**Results for crystals that contain gallium: minimum optical phonon frequency, elastic constant C12, transverse speed of sound and elastic constant C11**

Here are 11 crystals that contain gallium with their minimum optical phonon frequency, elastic constant C12, transverse speed of sound and elastic constant C11, calculated with PBEsol using VASP 6.6.1.

| crystal | structure | min. optical phonon at Γ (cm⁻¹) | C12 (GPa) | transverse speed of sound (km/s) | C11 (GPa) |
|---|---|---|---|---|---|
| MgGa2O4 | spinel | 133 | 146 | 3.88 | 236.37 |
| AlGaRu2 | Heusler | 174 | 171 | 3.45 | 336.35 |
| ScGaAsP | P3m1 | 49 | 50 | 1.81 | 91.01 |
| GaCuS2 | P4/mmm | 67 | 69 | 3.02 | 161.33 |
| GaTlTe2 | I4/mcm | 24 | 19 | 1.49 | 43.02 |
| AlGaIn2O6 | P-6m2 | 87 | 152 | 3.65 | 289.07 |
| YGaInN3 | P3m1 | 79 | 156 | 3.06 | 295.39 |
| AlGa2PN2 | I-4m2 | 114 | 56 | 4.09 | 277.88 |
| LaGa3Pt | I4mm | 65 | 66 | 2.04 | 140.67 |
| GaCuSe2 | I-42d | 64 | 58 | 2.34 | 96.44 |
| GaIn3N4 | P-43m | 118 | 121 | 3.02 | 190.24 |

Where the minimum optical phonon frequency is higher, the transverse speed of sound tends to be higher too. Compare AlGaRu2 with AlGa2PN2. The minimum optical phonon frequency of AlGaRu2 is higher (174 cm⁻¹ against 114 cm⁻¹), and still its transverse speed of sound of 3.45 km/s is lower than that of AlGa2PN2, which is 4.09 km/s. On average, the transverse speed of sound is 3.73 km/s for the 3 crystals that contain aluminium and 2.58 km/s for the others. The highest transverse speed of sound belongs to AlGa2PN2 (4.09 km/s), while GaTlTe2 has the lowest (1.49 km/s).